Calculated values of bulk modulus and mean nearest-neighbour distance across crystals of four elements

Using UPET at the PET-OMAD-S level, we calculated the bulk modulus and mean nearest-neighbour distance of 6 crystals of four elements. The results are tabulated below. The mean atomic mass is derived from the formula alone and is included for reference.

```
crystal     structure  bulk modulus (GPa)  mean atomic mass (u)  mean nearest-neighbour distance (Å)
Sc3GaInN5         R3m                 196                    39                               2.2145
Ba2HfTiO6        Amm2                 138                    60                               2.1195
ZrHf2TiN4        P2/m                 237                    69                               2.2121
ZnCdAsCl          R3m                  29                    72                               2.5020
Ga2In2SbP3       Amm2                  62                    73                               2.4575
Cd2Sn2AsP3         Pc                  59                    79                               2.5158
```

As a rule, though not in every case, the bulk modulus is lower where the mean nearest-neighbour distance is larger. The tendency does not hold for Sc3GaInN5 and Ba2HfTiO6. The mean nearest-neighbour distance is 2.2145 Å for Sc3GaInN5 and 2.1195 Å for Ba2HfTiO6, while the bulk modulus is 196 GPa and 138 GPa respectively, so the bulk modulus of Sc3GaInN5 is higher. The bulk modulus ranges from 29 GPa for ZnCdAsCl to 237 GPa for ZrHf2TiN4.